The table that follows gathers 8 point defects in crystals that contain magnesium together with their gap between filled and empty levels and change in volume per atom. The values are not measured but calculated, with r2SCAN as implemented in VASP 6.6.1.

```json
[
  {"crystal": "Mg2Zr3O8", "crystal structure": "P6_3mc", "defect": "Bi-doped, cell of 26 atoms", "gap between filled and empty levels (eV)": 0.000, "change in volume (%)": 1.597},
  {"crystal": "MgZnCdO3", "crystal structure": "P2_1/m", "defect": "Au-doped, cell of 24 atoms", "gap between filled and empty levels (eV)": 0.000, "change in volume (%)": 0.321},
  {"crystal": "MgZnSiO4", "crystal structure": "Cm", "defect": "B-doped, cell of 28 atoms", "gap between filled and empty levels (eV)": 0.000, "change in volume (%)": -1.299},
  {"crystal": "MgMoN2", "crystal structure": "P6_3/mmc", "defect": "In-doped, cell of 32 atoms", "gap between filled and empty levels (eV)": 0.000, "change in volume (%)": 2.568},
  {"crystal": "MgTiN2", "crystal structure": "Pnma", "defect": "12.5% V", "gap between filled and empty levels (eV)": 0.313, "change in volume (%)": -0.512},
  {"crystal": "Mg2SeS", "crystal structure": "P3m1", "defect": "As-doped, cell of 32 atoms", "gap between filled and empty levels (eV)": 0.431, "change in volume (%)": 1.419},
  {"crystal": "Mg2CdSe2S", "crystal structure": "Cmc2_1", "defect": "8.33% As", "gap between filled and empty levels (eV)": 0.697, "change in volume (%)": 0.263},
  {"crystal": "MgZn2CdO4", "crystal structure": "R3m", "defect": "Sn-doped, cell of 32 atoms", "gap between filled and empty levels (eV)": 0.955, "change in volume (%)": 0.558}
]
```

Between change in volume per atom and gap between filled and empty levels the table shows no evident connection. If I take only the 3 crystals that contain cadmium, the mean gap between filled and empty levels comes to 0.551 eV. The remaining crystals give a mean of 0.149 eV.